Using the unnamed code at the r2SCAN level, we obtained the density of states near the Fermi level and net spin moment per atom of 7 films that contain germanium, as listed below. Structural relaxation had been carried out beforehand with PBEsol.

```
crystal	crystal structure	film	DOS within 0.2 eV of the Fermi level (states/eV per atom)	net moment per atom (μB)
VCo6Ge6(10-11)	P6/mmm	11.2 Å	0.7	0.717
FeGe(001)	P2_13	9.2 Å	0.7	0.996
Fe3Ge2(11-20)	P-6m2	7.9 Å	0.7	1.481
YMn2GeC(100)	Cmcm	7.4 Å	0.5	0.909
Co3Ru3Si3Ge2Pb(100)	–	14 Å, Pb at the surface	0.5	0.172
MnReGe2(001)	P2_1	9.6 Å	0.5	0.567
Co3Ru3Si3Ge2Sn(100)	–	14 Å, Sn at the surface	0.4	0.167
```

With few exceptions, the density of states near the Fermi level is higher where the net spin moment per atom is larger. One departure from this trend involves YMn2GeC(100) and VCo6Ge6(10-11): although the net spin moment per atom of YMn2GeC(100) is larger (0.909 μB versus 0.717 μB), its density of states near the Fermi level, 0.5 states/eV per atom, is lower than that of VCo6Ge6(10-11), 0.7 states/eV per atom. Separating the 3 crystals that contain cobalt from the rest gives mean net spin moments per atom of 0.352 μB and 0.988 μB, respectively.